**Calculated density and mean nearest-neighbour distance, crystals that contain molybdenum**

This entry records the density and mean nearest-neighbour distance of 7 crystals that contain molybdenum. The values came from r2SCAN+SOC calculations run in the unnamed plane-wave code. The column for mean atomic mass came from the chemical formula alone, not from any calculation.

```
crystal,mean atomic mass (u),density (g/cm³),mean nearest-neighbour distance (Å)
WMoSn2O10 (Pm),48.37,5.1,1.8393
CrMo3N4 (P-6m2),49.48,8.7,2.1048
TaMo3N4 (P-3m1),65.60,10.7,2.1660
Nb2V3Mo (R-3m),72.43,7.7,2.6811
TaMoN2 (P-6),76.23,11.4,2.0632
MoGe2 (I4/mmm),80.40,8.9,2.6633
IrRuWMo (Pmmm),143.27,16.2,2.7447
```

IrRuWMo came out with the highest density (16.2 g/cm³), while WMoSn2O10 had the lowest density (5.1 g/cm³). In most cases, a crystal with a higher density also showed a higher mean atomic mass.

One case ran the other way: CrMo3N4, with the higher density (8.7 g/cm³ against 7.7 g/cm³ for Nb2V3Mo), had a mean atomic mass of 49.48 u, lower than the 72.43 u of Nb2V3Mo. Although the atoms of Nb2V3Mo were heavier on average, it was the less dense of the two. Its volume per atom was 15.60 Å³, compared with 9.49 Å³ for CrMo3N4, and density is mean atomic mass divided by volume per atom. That explained it fully.